Computed volume per atom and density for crystals of space group Cmmm

The volume per atom and density of 8 crystals of space group Cmmm were computed with LDA in VASP. The table collects the results. Unlike the other columns, the mean atomic mass comes from the formula, not from the calculations.

```json
[
  {"crystal": "Al3Ni5", "volume per atom (Å³)": 11.0, "mean atomic mass (u)": 46.8, "density (g/cm³)": 7.09},
  {"crystal": "ZnAg", "volume per atom (Å³)": 14.8, "mean atomic mass (u)": 86.6, "density (g/cm³)": 9.70},
  {"crystal": "TaV", "volume per atom (Å³)": 15.1, "mean atomic mass (u)": 115.9, "density (g/cm³)": 12.78},
  {"crystal": "NbTc", "volume per atom (Å³)": 15.4, "mean atomic mass (u)": 95.0, "density (g/cm³)": 10.26},
  {"crystal": "NbW", "volume per atom (Å³)": 16.2, "mean atomic mass (u)": 138.4, "density (g/cm³)": 14.20},
  {"crystal": "HfMo", "volume per atom (Å³)": 17.2, "mean atomic mass (u)": 137.2, "density (g/cm³)": 13.22},
  {"crystal": "PbSb", "volume per atom (Å³)": 27.6, "mean atomic mass (u)": 164.5, "density (g/cm³)": 9.90},
  {"crystal": "CsRb", "volume per atom (Å³)": 86.3, "mean atomic mass (u)": 109.2, "density (g/cm³)": 2.10}
]
```

Of all entries, CsRb has the largest volume per atom (86.3 Å³). Al3Ni5 has the smallest (11.0 Å³). The volume per atom tends to be larger in crystals whose mean atomic mass is higher. NbW and CsRb go against this tendency. The mean atomic mass of NbW is higher (138.4 u against 109.2 u), yet its volume per atom is smaller (16.2 Å³ against 86.3 Å³).